For 10 films that contain ruthenium the calculated mean nearest-neighbour distance and surface energy are given below. The calculations used PBEsol and were run in Quantum ESPRESSO.

| crystal | crystal structure | film | mean nearest-neighbour distance (Å) | surface energy (J/m²) |
|---|---|---|---|---|
| VRuO4(100) | Cmmm | 6.5 Å | 1.853 | 1.08 |
| Al4CuRu(101) | P4/mmm | 6.7 Å | 2.436 | 1.39 |
| BaRu2As2(101) | I4/mmm | 3.9 Å | 2.594 | 1.39 |
| AgRu(11-20) | R-3m | 6.8 Å | 2.581 | 1.81 |
| HgRu2Si(110) | P4/mmm | 4.1 Å | 2.535 | 1.96 |
| CuRu3(111) | Cu3Au type | 4.3 Å | 2.533 | 2.01 |
| NiPtRu2(110) | Pmmm | 8.7 Å | 2.505 | 2.34 |
| NiRu3(110) | Pmmm | 8.6 Å | 2.538 | 2.58 |
| PtRu(11-20) | WC type | 8.2 Å | 2.571 | 2.74 |
| NiRu(10-10) | R-3m | 3.7 Å | 2.442 | 3.00 |

BaRu2As2(101) has the largest mean nearest-neighbour distance here, at 2.594 Å, and VRuO4(100) the smallest, at 1.853 Å. Sorting by mean nearest-neighbour distance does not bring the surface energies into any recognisable order. The mean nearest-neighbour distance hardly separates Al4CuRu(101) (2.436 Å) from NiRu(10-10) (2.442 Å), while the surface energy does: 1.39 J/m² compared with 3.00 J/m².